A table of band gap, ionisation energy and electron affinity for films that contain oxygen

For 6 films that contain oxygen, the band gap, ionisation energy and electron affinity given below were calculated with PBE+U in VASP. Structural relaxation preceded these calculations and used PBEsol.

| crystal | crystal structure | film | band gap (eV) | ionisation energy (eV) | electron affinity (eV) |
|---|---|---|---|---|---|
| Mg2ZnO3(11-20) | P-3m1 | 9.0 Å | 1.7 | 4.861 | 3.2 |
| ZnO(10-10) | wurtzite | 8.4 Å | 1.6 | 6.188 | 4.6 |
| V2O5(010) | Pmmn | 11.6 Å | 1.7 | 6.576 | 4.9 |
| ZnCdO2(100) | Pmn2_1 | 10.2 Å | 1.0 | 5.984 | 5.0 |
| TiO2(110) | P4_2/mnm | 9.7 Å | 1.9 | 7.397 | 5.5 |
| ZnSnO3(001) | C2/m | 11.8 Å | 1.8 | 7.822 | 6.0 |

Ordered by band gap, the crystals fall roughly into the same order of ionisation energy. The trend does not hold for Mg2ZnO3(11-20) relative to ZnO(10-10). The band gap is larger for Mg2ZnO3(11-20) (1.7 eV) than for ZnO(10-10) (1.6 eV), while the ionisation energy is lower for Mg2ZnO3(11-20) (4.861 eV) than for ZnO(10-10) (6.188 eV). The smallest band gap, 1.0 eV, belongs to ZnCdO2(100), and the largest, 1.9 eV, to TiO2(110).